We calculated the ionisation energy and minimum direct gap of 10 films with (11-20) faces that contain phosphorus with PBE, using VASP 6.6.1, and collect the results in the table below. The crystal structures used in these calculations had been relaxed beforehand with PBEsol.

| crystal | crystal structure | film | ionisation energy (eV) | minimum direct gap (eV) |
|---|---|---|---|---|
| MgZnPI(11-20) | P3m1 | 4.3 Å | 5.6 | 2.428 |
| Al3AsP2(11-20) | P3m1 | 3.9 Å | 5.9 | 2.266 |
| Al2InAsP2(11-20) | P3m1 | 8.0 Å | 5.4 | 1.525 |
| AlInP2(11-20) | R3m | 10.0 Å | 5.4 | 1.475 |
| Ga5As4P(11-20) | R3m | 7.9 Å | 5.0 | 1.421 |
| AlIn4As2P3(11-20) | R3m | 8.3 Å | 5.2 | 1.327 |
| Li4PCl(11-20) | R-3m | 6.3 Å | 4.0 | 1.268 |
| AlBP2(11-20) | P3m1 | 3.5 Å | 5.6 | 1.263 |
| Mg3P2(11-20) | P-3m1 | 12.4 Å | 4.3 | 0.960 |
| In2SbP(11-20) | R3m | 6.6 Å | 4.8 | 0.571 |

With a minimum direct gap of 2.428 eV, MgZnPI(11-20) stands at the upper end of the range, while In2SbP(11-20), at 0.571 eV, marks the lower end. A higher ionisation energy is, for most of the crystals, accompanied by a larger minimum direct gap. For AlBP2(11-20) and Ga5As4P(11-20) the trend is reversed: AlBP2(11-20) has the higher ionisation energy of the two (5.6 eV against 5.0 eV), while its minimum direct gap is smaller (1.263 eV against 1.421 eV). The same kind of exception also holds for In2SbP(11-20) and Li4PCl(11-20), where the ionisation energy of In2SbP(11-20) (4.8 eV) is higher than that of Li4PCl(11-20) (4.0 eV), although the minimum direct gap of In2SbP(11-20) (0.571 eV) is smaller than the 1.268 eV of Li4PCl(11-20).